### Calculated density, mean nearest-neighbour distance and maximum atomic spin moment of crystals that contain tellurium

Calculations with vdW-DF-C09 in SIESTA provided the density, mean nearest-neighbour distance and maximum atomic spin moment for the 8 crystals that contain tellurium in the following table. The column of mean atomic mass derives from the chemical formula rather than from the calculations.

```
crystal	density (g/cm³)	mean atomic mass (u)	mean nearest-neighbour distance (Å)	max. spin moment of an atom (μB)
MnTe (NiAs type)	7.018	91.3	2.805	3.88
Ti2FeTe3Se (Cm)	6.659	87.6	2.606	2.59
Re2TeS3 (P3m1)	8.841	99.4	2.457	0.00
VWTe2S2 (P3m1)	7.418	92.4	2.505	0.67
VWTe2Se2 (P3m1)	8.001	108.0	2.598	0.88
VTe2 (CdI2 type)	6.813	102.0	2.705	1.12
VWTe2SeS (P3m1)	7.724	100.2	2.552	0.85
VWTe2Se2 (P-6m2)	8.063	108.0	2.623	0.84
```

The maximum atomic spin moment ranges from 0.00 μB for Re2TeS3 to 3.88 μB for MnTe. Where the mean nearest-neighbour distance is larger, the maximum atomic spin moment is in most cases larger too. For VWTe2Se2 (P-6m2) and VWTe2Se2 (P3m1), the tendency is reversed. Although VWTe2Se2 (P-6m2) has the larger mean nearest-neighbour distance (2.623 Å against 2.598 Å), its maximum atomic spin moment of 0.84 μB is smaller than that of VWTe2Se2 (P3m1), 0.88 μB. For Ti2FeTe3Se and VWTe2Se2 (P3m1), the mean nearest-neighbour distance is nearly identical (2.606 Å, 2.598 Å), while the maximum atomic spin moment is 2.59 μB and 0.88 μB respectively.